### Calculated band gap, density of states near the Fermi level and surface energy of films that contain phosphorus

This table holds calculated band gap, density of states near the Fermi level and surface energy for 7 films that contain phosphorus, obtained with PBEsol in VASP 6.6.1.

| crystal | crystal structure | film | band gap (eV) | DOS within 0.2 eV of the Fermi level (states/eV per atom) | surface energy (J/m²) |
|---|---|---|---|---|---|
| B3PN2(11-20) | P3m1 | 8.3 Å | 0.0 | 0.0 | 0.6 |
| ScP(001) | rock salt | 15.8 Å | 0.0 | 0.1 | 0.9 |
| AlB2AsP2(11-20) | P3m1 | 5.0 Å | 0.0 | 0.4 | 1.0 |
| CrP2(100) | C2/m | 14.1 Å | 0.0 | 0.4 | 1.7 |
| Ru2AsP(100) | Pmn2_1 | 8.0 Å | 0.0 | 0.6 | 1.6 |
| TaNbP2(110) | Pmm2 | 3.5 Å | 0.0 | 0.8 | 2.5 |
| CoWP(010) | Pnma | 3.7 Å | 0.0 | 1.0 | 2.6 |

A higher surface energy tended to go with a higher density of states near the Fermi level. A counterexample was CrP2(100) compared with Ru2AsP(100). Its surface energy of 1.7 J/m² exceeded the 1.6 J/m² of Ru2AsP(100), but its density of states near the Fermi level of 0.4 states/eV per atom was lower than the 0.6 states/eV per atom of Ru2AsP(100). For surface energy, the extremes were CoWP(010) at 2.6 J/m² and B3PN2(11-20) at 0.6 J/m².